Calculated density and volume per atom for crystals that contain aluminium

Using r2SCAN in VASP 6.6.1, we calculated the density and volume per atom of 18 crystals that contain aluminium, which the table below summarizes. The mean atomic mass follows from the formula alone and does not depend on the calculations.

<table>
<tr><th>crystal</th><th>structure</th><th>density (g/cm³)</th><th>mean atomic mass (u)</th><th>volume per atom (Å³)</th></tr>
<tr><td>Al2GaIn5Sb5P3</td><td>Pm</td><td>4.98</td><td>87.5</td><td>29.19</td></tr>
<tr><td>Al3InSb3N</td><td>R3m</td><td>4.86</td><td>71.9</td><td>24.54</td></tr>
<tr><td>Zr4Hf8Al3Ga</td><td>Fmm2</td><td>9.70</td><td>121.5</td><td>20.78</td></tr>
<tr><td>LaAlS3</td><td>R-3c</td><td>4.25</td><td>52.4</td><td>20.46</td></tr>
<tr><td>Al4SbAs3</td><td>Pm-3m</td><td>4.80</td><td>56.8</td><td>19.66</td></tr>
<tr><td>Ti3Al4</td><td>I4/mmm</td><td>3.70</td><td>35.9</td><td>16.13</td></tr>
<tr><td>NaAlO2</td><td>Fd-3m</td><td>2.18</td><td>20.5</td><td>15.62</td></tr>
<tr><td>AlCoRu</td><td>half-Heusler</td><td>6.65</td><td>62.3</td><td>15.57</td></tr>
<tr><td>Ti2TaAlRu4</td><td>P4/mmm</td><td>10.11</td><td>88.5</td><td>14.54</td></tr>
<tr><td>Sc4Mn7Al</td><td>P-3m1</td><td>5.81</td><td>49.3</td><td>14.08</td></tr>
<tr><td>AlB5Sb2N4</td><td>Cm</td><td>3.77</td><td>31.7</td><td>13.95</td></tr>
<tr><td>TiAlCu6</td><td>Pmm2</td><td>7.67</td><td>57.0</td><td>12.35</td></tr>
<tr><td>AlGa6InN8</td><td>P1</td><td>5.92</td><td>42.0</td><td>11.78</td></tr>
<tr><td>Al3InN4</td><td>Amm2</td><td>4.49</td><td>31.5</td><td>11.63</td></tr>
<tr><td>Al3Ga2InN6</td><td>P31m</td><td>5.03</td><td>34.9</td><td>11.53</td></tr>
<tr><td>AlAgMo2O8</td><td>P2/c</td><td>5.54</td><td>37.9</td><td>11.36</td></tr>
<tr><td>Sc3AlN4</td><td>Pmmm</td><td>4.21</td><td>27.2</td><td>10.74</td></tr>
<tr><td>GaAlN2</td><td>P-6m2</td><td>4.95</td><td>31.2</td><td>10.46</td></tr>
</table>

Al2GaIn5Sb5P3 has the largest volume per atom in the table, and GaAlN2 has the smallest volume per atom. Where the volume per atom is larger, the mean atomic mass is usually higher too. The trend does not hold for NaAlO2 and AlAgMo2O8. Although the volume per atom of NaAlO2 is larger (15.62 Å³ compared with 11.36 Å³), its mean atomic mass is lower, at 20.5 u against 37.9 u. Ti3Al4 and TiAlCu6 likewise do not follow the tendency. The volume per atom is larger for Ti3Al4 (16.13 Å³) than for TiAlCu6 (12.35 Å³), whereas the mean atomic mass is lower for Ti3Al4 (35.9 u) than for TiAlCu6 (57.0 u). The volume per atom of NaAlO2 (15.62 Å³) is close to that of AlCoRu (15.57 Å³), whereas their mean atomic mass differs clearly, 20.5 u compared with 62.3 u. The 4 crystals that contain antimony have a mean volume per atom of 21.84 Å³, compared with 14.07 Å³ for the others.